Distance to the site's neighbours and substitution energy of point defects in crystals that contain oxygen

The following table holds calculated distance to the site's neighbours and substitution energy for 18 point defects in crystals that contain oxygen. We run all calculations with SevenNet-0 in SevenNet.

```
crystal,crystal structure,defect,mean distance to neighbours (Å),substitution energy (eV)
ZnSiO3,Imm2,"N-doped, cell of 50 atoms",1.96,4.42
TiSiO4,Cmmm,"B-doped, cell of 24 atoms",2.05,3.50
GeO2,P4_2/mnm,"F-doped, cell of 24 atoms",2.09,0.15
CeO2,fluorite,"Zr-doped, cell of 24 atoms",2.28,0.73
Sc2AlGaO6,R3,"Pb-doped, cell of 40 atoms",2.26,7.33
HfO2,P2_1/c,"Zr-doped, cell of 24 atoms",2.18,0.65
CaCuO2,P4/mmm,"Na-doped, cell of 32 atoms",2.60,3.46
ZrO2,Pca2_1,"N-doped, cell of 24 atoms",2.19,5.12
Mg2ZnCdO4,Cm,"In-doped, cell of 32 atoms",2.13,2.84
Ti4O5,I4/m,"F-doped, cell of 36 atoms",2.30,1.01
SnO2,P4_2/mnm,"B-doped, cell of 24 atoms",2.09,1.66
CdO,rock salt,"P-doped, cell of 32 atoms",2.54,3.14
Li2NbOsO6,R-3,"Sb-doped, cell of 40 atoms",2.04,4.19
AlGa3O6,R3,"Si-doped, cell of 40 atoms",1.84,-1.30
Si3GeO8,C2/m,"N-doped, cell of 36 atoms",1.84,4.80
La2O3,P-3m1,"N-doped, −1% biaxial strain in the (0001) plane, cell of 30 atoms",2.73,4.92
ZrHf2TiO8,P-42m,"Ta-doped, cell of 48 atoms",2.15,1.74
Si2SnO6,C2,"N-doped, cell of 36 atoms",1.73,5.00
```

At the top of the range for substitution energy stands Pb-doped Sc2AlGaO6 with 7.33 eV. At the bottom stands Si-doped AlGa3O6 with -1.30 eV. We find no clear link between substitution energy and distance to the site's neighbours in these data. The substitution energy of N-doped La2O3 (4.92 eV) is close to that of N-doped Si2SnO6 (5.00 eV), while their distances to the site's neighbours differ clearly: 2.73 Å against 1.73 Å. Defect energies on this page are for neutral defects, with atoms exchanged with the pure elements.